The table lists the density of states near the Fermi level and distance to the site's neighbours of 16 point defects in crystals that contain carbon, as calculated with PBE in VASP 6.6.1.

```
crystal   crystal structure                                             defect  DOS within 0.4 eV of the Fermi level (states/eV per atom)  mean distance to neighbours (Å)
YCBr                      –                                     12.5% N, sheet                                                      0.234                           1.3527
NbSiC2                 P3m1                         Ga-doped, cell of 36 atoms                                                      0.360                           2.1027
VMoC                     Cm  12.5% Nb, +1% biaxial strain in the (11-20) plane                                                      0.506                           2.1326
Ti2VCN2               P-3m1                         Nb-doped, cell of 24 atoms                                                      0.464                           2.1392
TiMoC                  P3m1                          B-doped, cell of 27 atoms                                                      0.656                           2.1658
Ti5Al2C3               R-3m                                            11.1% B                                                      0.381                           2.1852
Ti2CN                P4/mmm                         Zr-doped, cell of 32 atoms                                                      0.308                           2.2163
Ti3WC4                 R-3m                                              25% B                                                      0.375                           2.2462
NbC               rock salt                                           12.5% Sn                                                      0.430                           2.2790
Zr2SnC             P6_3/mmc                                           6.25% Sc                                                      0.387                           2.3226
ZrHf2CN                 R3m                                              25% B                                                      0.525                           2.3299
Nb2WCN2                P3m1                          P-doped, cell of 24 atoms                                                      0.155                           2.3419
YTaC2                  R-3m                          N-doped, cell of 28 atoms                                                      0.171                           2.3732
ZrTiC2                 R-3m                                            12.5% P                                                      0.217                           2.4100
In2CO                   R3m                          P-doped, cell of 28 atoms                                                      0.176                           2.5192
Nb2AlC                 R-3m                                             25% Ga                                                      0.527                           3.0231
```

Among the crystals listed, B-doped TiMoC has the highest density of states near the Fermi level, at 0.656 states/eV per atom, and P-doped Nb2WCN2 the lowest, at 0.155 states/eV per atom. No clear relation between the distance to the site's neighbours and the density of states near the Fermi level is apparent in this table. Although ZrHf2CN with 25% B and N-doped YTaC2 have almost equal distances to the site's neighbours, 2.3299 Å and 2.3732 Å, their densities of states near the Fermi level are clearly different, at 0.525 states/eV per atom and 0.171 states/eV per atom.